Here we summarize LDA calculations in GPAW 26.7.0 of the electron affinity, minimum direct gap and ionisation energy for 13 films with (10-10) faces. Structure relaxation had been done separately, with r2SCAN.

| crystal | crystal structure | film | electron affinity (eV) | minimum direct gap (eV) | ionisation energy (eV) |
|---|---|---|---|---|---|
| SiC(10-10) | wurtzite | 10.7 Å, H-capped | 2.46 | 2.95 | 5.08 |
| ScAl2GaO6(10-10) | P-3m1 | 10.9 Å | 3.94 | 2.43 | 6.35 |
| ZnSe(10-10) | wurtzite | 3.5 Å | 3.80 | 2.18 | 5.98 |
| ZnS(10-10) | wurtzite | 9.8 Å | 4.09 | 2.16 | 6.25 |
| AlP(10-10) | wurtzite | 10.0 Å | 3.96 | 1.93 | 5.75 |
| BP(10-10) | wurtzite | 11.0 Å | 4.71 | 1.47 | 5.22 |
| CdPbSeS(10-10) | P6_3mc | 10.7 Å | 4.23 | 1.36 | 5.57 |
| GeSn(10-10) | wurtzite | 3.7 Å, H-capped | 3.71 | 1.25 | 4.96 |
| Ge(10-10) | P6_3/mmc | 6.9 Å, H-capped | 3.47 | 1.03 | 4.46 |
| MgZnO2(10-10) | R-3m | 5.2 Å | 3.68 | 0.60 | 4.29 |
| KSnAs(10-10) | P6_3mc | 7.1 Å | 2.98 | 0.54 | 3.34 |
| Al2Ga3SbAs3N3(10-10) | P31m | 15.4 Å | 4.41 | 0.43 | 4.65 |
| InN(10-10) | wurtzite | 9.2 Å | 5.13 | 0.32 | 5.45 |

The ionisation energy is highest for ScAl2GaO6(10-10), with 6.35 eV, and lowest for KSnAs(10-10), with 3.34 eV. There is a tendency for the ionisation energy and the minimum direct gap to rise together, so a higher ionisation energy usually comes with a larger minimum direct gap. Compare AlP(10-10) and SiC(10-10). The ionisation energy is higher for AlP(10-10) (5.75 eV against 5.08 eV), but the minimum direct gap of AlP(10-10) is smaller (1.93 eV against 2.95 eV), contrary to the trend. A second exception is InN(10-10) against Ge(10-10): InN(10-10) has the higher ionisation energy (5.45 eV against 4.46 eV), yet its minimum direct gap of 0.32 eV is smaller than the 1.03 eV of Ge(10-10).